Calculations with PBE0@PBE in GPAW 26.7.0 provide the minimum direct gaps of the 13 crystals that contain aluminium compiled below. The calculations used structures previously relaxed with r2SCAN. The mean atomic mass is not a result of the calculations but follows directly from the chemical formula.

```
crystal          mean atomic mass (u)  minimum direct gap (eV)
AlPO4 (P3_121)                     20                     8.60
Al2SiO5 (Pnnm)                     20                     7.61
BaZrAl2O6 (R32)                    38                     5.70
Al5Ga3N8 (Pm)                      29                     5.28
AlBiO3 (R3m)                       57                     4.76
Al3InN4 (Pm)                       31                     4.00
AlGa4InN6 (Cm)                     42                     3.56
GaAlP2 (Cm)                        40                     3.15
Al3As2P (Imm2)                     44                     2.92
Al6AsP5 (C222)                     33                     2.84
AlGa2As2P (Cm)                     58                     2.72
Ga3AlAs4 (P3m1)                    67                     2.09
AlIn2Sb3 (Imm2)                   104                     1.32
```

With 8.60 eV, AlPO4 shows the largest minimum direct gap of the crystals listed, whereas AlIn2Sb3 shows the smallest minimum direct gap, 1.32 eV. A higher mean atomic mass generally goes with a smaller minimum direct gap in this set. AlBiO3 and Al6AsP5 run counter to this trend. The mean atomic mass is 57 u for AlBiO3 and 33 u for Al6AsP5, whereas the minimum direct gap is 4.76 eV and 2.84 eV, so that the minimum direct gap of AlBiO3 is larger despite its higher mean atomic mass. The mean minimum direct gap is 6.67 eV among the 4 crystals that contain oxygen and 3.10 eV among the remainder.